**Table of degree of spin polarisation near the Fermi level, Fermi velocity and maximum atomic spin moment for elemental crystals**

The table below covers 6 elemental crystals. For each one it gives the degree of spin polarisation near the Fermi level, Fermi velocity and maximum atomic spin moment as I computed them with LDA in FLEUR. I took the crystal structures from an earlier relaxation with PBE and did not relax them again.

| crystal | structure | degree of spin polarisation (%) | mean Fermi velocity (×10⁵ m/s) | max. spin moment of an atom (μB) |
|---|---|---|---|---|
| Fe | bcc | 44 | 3.957 | 2.1 |
| Co | I4/mmm | 79 | 3.040 | 1.7 |
| Co | P6_3/mmc | 64 | 3.055 | 1.6 |
| Co | fcc | 73 | 3.510 | 1.6 |
| Ni | hcp | 82 | 1.904 | 0.6 |
| Ni | bcc | 60 | 2.407 | 0.6 |

The maximum atomic spin moment and the Fermi velocity follow each other fairly well: a larger maximum atomic spin moment mostly means a higher Fermi velocity, with some exceptions. It doesn't hold for every pair. For Co (I4/mmm) I get a maximum atomic spin moment of 1.7 μB and a Fermi velocity of 3.040 ×10⁵ m/s, for Co (fcc) a maximum atomic spin moment of 1.6 μB and a Fermi velocity of 3.510 ×10⁵ m/s, so Co (I4/mmm) has the larger maximum atomic spin moment but its Fermi velocity is lower.